SevenNet-0 calculations in SevenNet 0.13.0 give the volume per atom and density shown below for 7 crystals of space group C2/m.

```
crystal   volume per atom (Å³)  density (g/cm³)
NbAs2                   18.517             7.26
ReGe2                   16.417            11.18
Y2Ti2O7                 15.144             3.84
RhRu2                   14.060            12.01
ZrTaAlC3                11.526             8.05
TaNb2C3                 11.351             9.82
Co6Ru                   11.203             9.63
```

With 18.517 Å³, NbAs2 tops the table in volume per atom. At the bottom is Co6Ru, with 11.203 Å³. No clear link between the volume per atom and the density appears here. Density is mean atomic mass over volume per atom. For masses in u and volumes in Å³, the factor 1.6605 converts the result to g/cm³.